For 12 silicon-doped crystals, UPET 0.3.1 calculations at the PET-OMat-S level give the change in volume per atom and distance to the site's neighbours shown below.

\begin{tabular}{lrrrr}
\hline
crystal & crystal structure & defect & change in volume (\%) & mean distance to neighbours (Å) \\
\hline
Al2GaN3 & Cmc2\_1 & Si-doped, cell of 24 atoms & -2.2 & 1.795 \\
CdGeO3 & R-3c & Si-doped, cell of 40 atoms & -1.5 & 1.852 \\
IrSb3 & Im-3 & Si-doped, cell of 32 atoms & -1.4 & 2.646 \\
Al4Sb3P & P-43m & Si-doped, cell of 32 atoms & -1.4 & 2.453 \\
Al2GaAsP2 & Imm2 & Si-doped, cell of 30 atoms & -0.7 & 2.354 \\
ScTaGe2Te2 & P4mm & Si-doped, cell of 24 atoms & -0.6 & 2.754 \\
Al2GaAs3 & P3m1 & Si-doped, cell of 48 atoms & -0.1 & 2.438 \\
AlGa2InAs4 & Pm & Si-doped, cell of 32 atoms & -0.1 & 2.441 \\
Na2LiGaAs2 & Cmce & Si-doped, cell of 24 atoms & 0.2 & 2.607 \\
Y2PCl3 & P4/mmm & Si-doped, cell of 24 atoms & 1.5 & 2.898 \\
RbMgBO3 & P6\_3/mmc & Si-doped, cell of 36 atoms & 3.5 & 1.638 \\
PbTiO3 & P4mm & Si-doped, cell of 30 atoms & 5.1 & 2.407 \\
\hline
\end{tabular}

The change in volume per atom is largest for Si-doped PbTiO3, at 5.1 %, and smallest for Si-doped Al2GaN3, at -2.2 %. The distance to the site's neighbours does not follow the change in volume per atom in any clear way.